# Volume per atom and formation energy of crystals of space group Imm2 that contain scandium

For 11 crystals of space group Imm2 that contain scandium, we calculate the volume per atom and formation energy with MACE-MPA-0, running the calculations in MACE, and collect the results in the table below. The mean atomic mass does not come from the calculations. It follows directly from the chemical formula.

```
crystal	volume per atom (Å³)	mean atomic mass (u)	formation energy (eV/atom)
MgSc3	24.16	40	0.031
Mg3Sc	23.42	29	0.011
Sc2GaIn2Sb5	34.80	100	-0.185
ScSbTe2Se	28.99	100	-0.470
ScGa2InS6	22.10	49	-0.838
Sc4GaIn2N7	11.65	41	-1.012
YScGaN3	12.10	41	-1.125
Sc4AlIn2N7	11.49	38	-1.154
Sc3AlInN5	11.21	35	-1.297
YScAlN3	11.72	34	-1.442
ScTaPb2O6	14.19	74	-2.528
```

Where the formation energy is higher, the volume per atom tends to be larger too. Compare Sc4GaIn2N7 with ScTaPb2O6. The formation energy is higher for Sc4GaIn2N7, -1.012 eV/atom against -2.528 eV/atom, and still the volume per atom of Sc4GaIn2N7 is smaller: 11.65 Å³ against 14.19 Å³. MgSc3 and Sc2GaIn2Sb5 break the pattern too. MgSc3 has the higher formation energy, 0.031 eV/atom against -0.185 eV/atom, yet its volume per atom of 24.16 Å³ is smaller than the 34.80 Å³ of Sc2GaIn2Sb5.